# Calculated values of electronic permittivity, minimum direct gap and Young's modulus across crystals that contain germanium

For 14 crystals that contain germanium, we calculated the electronic permittivity, minimum direct gap and Young's modulus with LDA, using VASP 6.6.1, and the results are collected in the table below.

| crystal | structure | electronic relative permittivity | minimum direct gap (eV) | Young's modulus (GPa) |
|---|---|---|---|---|
| Mg2SiGeO6 | R3 | 3.4 | 5.1 | 300 |
| HfGeO4 | I-4m2 | 4.2 | 3.6 | 169 |
| ZrGeO4 | I-4m2 | 4.4 | 3.5 | 153 |
| MgZnGe2O6 | R3 | 3.9 | 3.3 | 231 |
| TiGeO3 | cubic perovskite | 9.7 | 2.1 | 244 |
| SiGeSnN4 | P2_1/m | 5.1 | 1.9 | 166 |
| ZrPtGe | half-Heusler | 17.2 | 1.9 | 175 |
| TiPtGe | half-Heusler | 19.2 | 1.8 | 175 |
| ZrGe2SnO6 | P4/mmm | 7.9 | 1.7 | 198 |
| HfGeO4 | Cmmm | 4.6 | 1.6 | 312 |
| SiGeSe2S2 | C2 | 7.2 | 1.6 | 40 |
| HfSi4GeN8 | R3m | 6.4 | 1.5 | 443 |
| HfPtGe | half-Heusler | 16.7 | 1.4 | 180 |
| ZrGeO4 | Cmmm | 4.9 | 1.4 | 289 |

No clear connection between the Young's modulus and the minimum direct gap emerges from these values. With an almost equal Young's modulus, 169 GPa for HfGeO4 (I-4m2) and 166 GPa for SiGeSnN4, the two crystals still differ clearly in their minimum direct gap: 3.6 eV against 1.9 eV. The values of the Young's modulus span from 40 GPa, found for SiGeSe2S2, to 443 GPa, found for HfSi4GeN8.